Lattice parameter c, entropy at 298 K, volume per atom and maximum zone-centre phonon frequency without LO shift of crystals of space group Pmmm

Below are the lattice parameter c, entropy at 298 K, volume per atom and maximum zone-centre phonon frequency without LO shift for 7 crystals of space group Pmmm. All values were calculated with PET-OMAD-S using UPET.

```json
[
  {"crystal": "TiSi3O8", "c (Å)": 6.14, "entropy at 298 K (J/(K·mol of atoms))": 10.81, "volume per atom (Å³)": 8.5, "max. phonon at Γ, no LO shift (cm⁻¹)": 908},
  {"crystal": "Si3GeO8", "c (Å)": 6.04, "entropy at 298 K (J/(K·mol of atoms))": 10.08, "volume per atom (Å³)": 8.2, "max. phonon at Γ, no LO shift (cm⁻¹)": 902},
  {"crystal": "TiTaAl2", "c (Å)": 5.57, "entropy at 298 K (J/(K·mol of atoms))": 26.14, "volume per atom (Å³)": 16.0, "max. phonon at Γ, no LO shift (cm⁻¹)": 327},
  {"crystal": "TiTaCu2", "c (Å)": 5.38, "entropy at 298 K (J/(K·mol of atoms))": 34.48, "volume per atom (Å³)": 14.1, "max. phonon at Γ, no LO shift (cm⁻¹)": 255},
  {"crystal": "TaNbW2", "c (Å)": 4.54, "entropy at 298 K (J/(K·mol of atoms))": 34.86, "volume per atom (Å³)": 16.5, "max. phonon at Γ, no LO shift (cm⁻¹)": 250},
  {"crystal": "TaW2Mo", "c (Å)": 4.51, "entropy at 298 K (J/(K·mol of atoms))": 32.74, "volume per atom (Å³)": 16.0, "max. phonon at Γ, no LO shift (cm⁻¹)": 248},
  {"crystal": "TiTaW2", "c (Å)": 4.51, "entropy at 298 K (J/(K·mol of atoms))": 35.33, "volume per atom (Å³)": 16.1, "max. phonon at Γ, no LO shift (cm⁻¹)": 282}
]
```

On the whole, the volume per atom is larger where the entropy at 298 K is higher. Compare TiTaCu2 with TiTaAl2. The entropy at 298 K of TiTaCu2 is higher (34.48 J/(K·mol of atoms) against 26.14 J/(K·mol of atoms)), while its volume per atom is smaller (14.1 Å³ against 16.0 Å³). Looking at the entropy at 298 K column, the highest value belongs to TiTaW2 (35.33 J/(K·mol of atoms)) and the lowest to Si3GeO8 (10.08 J/(K·mol of atoms)).